## Volume per atom, density and density of states near the Fermi level, computed for crystals of space group I4/mmm

We calculated volume per atom, density and density of states near the Fermi level for 9 crystals of space group I4/mmm with r2SCAN, using VASP 6.6.1, and put the results in the table below.

| crystal | volume per atom (Å³) | density (g/cm³) | DOS within 0.2 eV of the Fermi level (states/eV per atom) |
|---|---|---|---|
| Au3Sn | 19.08 | 15.4 | 0.232 |
| GaAu2 | 17.08 | 15.0 | 0.294 |
| InAu2 | 19.41 | 14.5 | 0.311 |
| AlAu2 | 16.36 | 14.2 | 0.221 |
| Zr2Ta3C5 | 11.85 | 11.0 | 0.282 |
| FeCo2Pd | 12.31 | 9.4 | 0.725 |
| Nb2Mo | 17.11 | 9.1 | 0.887 |
| TlAg2Se2 | 24.58 | 7.8 | 0.693 |
| Al3Mo2 | 15.26 | 5.9 | 0.455 |

Of all the crystals listed, Nb2Mo comes out with the highest density of states near the Fermi level, 0.887 states/eV per atom, while AlAu2 has the lowest, 0.221 states/eV per atom. Density and density of states near the Fermi level mostly pull in opposite directions in this table. It doesn't hold for GaAu2 compared with AlAu2. Its density is higher (15.0 g/cm³ against 14.2 g/cm³), yet its density of states near the Fermi level, at 0.294 states/eV per atom, is higher than that of AlAu2, at 0.221 states/eV per atom. Density of states near the Fermi level increases step by step as one element moves down its group: AlAu2 0.221 states/eV per atom, GaAu2 0.294 states/eV per atom, InAu2 0.311 states/eV per atom. Averaged over the 4 crystals that contain gold, density of states near the Fermi level comes to 0.265 states/eV per atom. For all the others it's 0.608 states/eV per atom.